For 6 crystals of space group Pm-3m, the table gives the volume per atom and density as calculated with WC in ABINIT 10.8.3. The column of mean atomic mass comes from the formula, not from the calculations.

| crystal | mean atomic mass (u) | volume per atom (Å³) | density (g/cm³) |
|---|---|---|---|
| Ca3BiN | 68.64 | 22.766 | 5.0 |
| YC6 | 23.00 | 9.034 | 4.2 |
| Ca3BiAs | 80.83 | 32.437 | 4.1 |
| Ca3BiP | 72.04 | 30.713 | 3.9 |
| YB6 | 21.97 | 9.715 | 3.8 |
| SrB6 | 21.78 | 10.415 | 3.5 |

In general, the volume per atom is larger for crystals whose mean atomic mass is higher. One exception is YC6, whose mean atomic mass (23.00 u) is higher than that of SrB6 (21.78 u) while its volume per atom (9.034 Å³) is smaller than that of SrB6 (10.415 Å³). For Ca3BiN 22.766 Å³, Ca3BiP 30.713 Å³, Ca3BiAs 32.437 Å³, where only one element changes down a group, each step increases the volume per atom. The mean volume per atom is 28.639 Å³ for the 3 crystals that contain calcium and 9.721 Å³ for the others. Of all entries, Ca3BiAs has the largest volume per atom and YC6 the smallest volume per atom, with 32.437 Å³ and 9.034 Å³.